Band gaps of crystals that contain chlorine

Here are 13 crystals that contain chlorine. We calculated their band gaps with PBEsol, using FLEUR. We didn't relax the structures in this step. They'd been relaxed with PBE before. The mean atomic mass is just the formula, worked out. No calculation needed. PBEsol band gaps are usually smaller than measured. So read these numbers with that in mind.

```json
[
  {"crystal": "RbCl (rock salt)", "mean atomic mass (u)": 60, "band gap (eV)": 4.70},
  {"crystal": "Na2LiBr2Cl (P3m1)", "mean atomic mass (u)": 41, "band gap (eV)": 4.13},
  {"crystal": "BaHCl (P4/nmm)", "mean atomic mass (u)": 58, "band gap (eV)": 3.31},
  {"crystal": "KSn2Cl5 (I4/mcm)", "mean atomic mass (u)": 57, "band gap (eV)": 2.91},
  {"crystal": "K2SnCl6 (Fm-3m)", "mean atomic mass (u)": 46, "band gap (eV)": 2.35},
  {"crystal": "CsPbCl3 (cubic perovskite)", "mean atomic mass (u)": 89, "band gap (eV)": 2.09},
  {"crystal": "In2Ag2IBr2Cl (P4mm)", "mean atomic mass (u)": 96, "band gap (eV)": 1.03},
  {"crystal": "LiPtClO6 (P312)", "mean atomic mass (u)": 37, "band gap (eV)": 0.87},
  {"crystal": "Be2GaN2Cl (P-6m2)", "mean atomic mass (u)": 25, "band gap (eV)": 0.73},
  {"crystal": "Ag4BrCl3 (Pm-3m)", "mean atomic mass (u)": 77, "band gap (eV)": 0.53},
  {"crystal": "MgTiCl3 (Cmcm)", "mean atomic mass (u)": 36, "band gap (eV)": 0.00},
  {"crystal": "CrBrCl (P4/nmm)", "mean atomic mass (u)": 56, "band gap (eV)": 0.00},
  {"crystal": "Zr2Ge2PCl (P4mm)", "mean atomic mass (u)": 66, "band gap (eV)": 0.00}
]
```

The mean atomic mass of KSn2Cl5 is 57 u. For CrBrCl it's 56 u. Almost the same. But the band gap is 2.91 eV for one and 0.00 eV for the other. Compare the mean atomic mass with the band gap. There's no clear pattern in this table.